Table of effective hole masses for crystals that contain hafnium

For 11 crystals that contain hafnium, the effective hole masses were calculated with LDA using VASP, and the results are collected below. All calculations used structures relaxed beforehand with PBE+D3(BJ). The mean atomic mass is not a calculated result but follows from the chemical formula.

| crystal | structure | mean atomic mass (u) | hole mass (mₑ) |
|---|---|---|---|
| Hf3TeS5 | R3 | 91.49 | 0.37 |
| Hf3Se2S4 | Cm | 91.29 | 0.36 |
| Hf2SeS3 | P3m1 | 88.69 | 0.28 |
| Hf2SeS3 | Cm | 88.69 | 0.37 |
| ZrHf2Se3S3 | Cm | 86.81 | 0.33 |
| Hf3SeS5 | P31m | 86.08 | 0.55 |
| HfPtS4 | P2/m | 83.64 | 0.56 |
| HfPt2SnS8 | C2/m | 78.65 | 0.60 |
| ZrHf2S6 | P-3m1 | 71.17 | 0.61 |
| HfSn4S10 | C2/m | 64.93 | 0.46 |
| ZrHfSn2S8 | Pm | 63.63 | 0.55 |

The mean atomic mass is usually lower where the effective hole mass is larger. The trend does not hold for HfPtS4 and HfSn4S10, among others: HfPtS4 has the larger effective hole mass of the two (0.56 mₑ against 0.46 mₑ) but a higher mean atomic mass (83.64 u against 64.93 u). ZrHf2S6 has the largest effective hole mass (0.61 mₑ) and Hf2SeS3 (P3m1) the smallest effective hole mass (0.28 mₑ). HfPtS4 and ZrHfSn2S8 have nearly the same effective hole mass, 0.56 mₑ and 0.55 mₑ, but their mean atomic mass differs clearly, 83.64 u against 63.63 u. Averaged over the 5 crystals that contain selenium, the effective hole mass is 0.38 mₑ, against 0.53 mₑ for the rest.

The calculations say nothing about whether every one of these crystals can be made. Some are purely hypothetical.